**Crystals of space group I-42m that contain tellurium: lattice parameter a and elastic constant C33**

In this section I turn to 14 crystals of space group I-42m that contain tellurium. Their lattice parameter a and elastic constant C33, as listed below, come from calculations with MACE-MPA-0 that I carried out in MACE.

| crystal | a (Å) | C33 (GPa) |
|---|---|---|
| Mn2GaAgTe4 | 6.372 | 48 |
| Zn2GaAgTe4 | 6.310 | 53 |
| Cu3PTe4 | 5.979 | 66 |
| Al4GeSb2Te | 6.111 | 74 |
| Zn2AlAgTe4 | 6.316 | 54 |
| Cu3BiTe4 | 6.162 | 49 |
| Ga4GeSb2Te | 6.106 | 66 |
| Zn2AlCuTe4 | 6.173 | 61 |
| GaAgHg2Te4 | 6.569 | 43 |
| AlCu2AgTe4 | 6.149 | 54 |
| Mg4TeSe2S | 6.071 | 60 |
| Zn4TeSe2S | 5.821 | 70 |
| Ca2GaCuTe4 | 6.540 | 43 |
| Ca2AlAgTe4 | 6.809 | 33 |

Looking down the table, I see that the crystals with a higher elastic constant C33 mostly show a smaller lattice parameter a. Consider Al4GeSb2Te and Cu3PTe4. The elastic constant C33 is 74 GPa for Al4GeSb2Te and 66 GPa for Cu3PTe4, so Al4GeSb2Te has the higher elastic constant C33. Its lattice parameter a, however, is larger: 6.111 Å, as against 5.979 Å. Of the crystals in the table, Ca2AlAgTe4 has the largest lattice parameter a, 6.809 Å, and Zn4TeSe2S the smallest, 5.821 Å. If I take only the 6 crystals that contain silver, the mean lattice parameter a comes to 6.421 Å. The remaining crystals give a mean of 6.120 Å.